This page collects calculated Debye temperature and mean nearest-neighbour distance for 7 crystals of space group R-3 that contain oxygen. The calculations used SevenNet-0 in SevenNet.

```
crystal    elastic Debye temperature (K)  mean nearest-neighbour distance (Å)
CaHgC2O6                             250                                 1.52
La2HfPbO6                            290                                 2.20
La2TiPbO6                            310                                 2.13
La2ZrPbO6                            318                                 2.23
LuGaO3                               406                                 2.03
ScFeO3                               595                                 2.02
YSc2AlO6                             618                                 2.01
```

Sorting by mean nearest-neighbour distance does not bring any clear order into the Debye temperature. The Debye temperature ranges from 250 K for CaHgC2O6 to 618 K for YSc2AlO6. 3 crystals in the table contain lead. Their mean Debye temperature is 306 K, compared with 467 K for the remaining ones. LuGaO3 has a mean nearest-neighbour distance of 2.03 Å and YSc2AlO6 one of 2.01 Å. Their Debye temperature values, 406 K and 618 K, lie well apart.

Calculations of this kind do not show whether all of these crystals can be made. Some of them exist only on paper.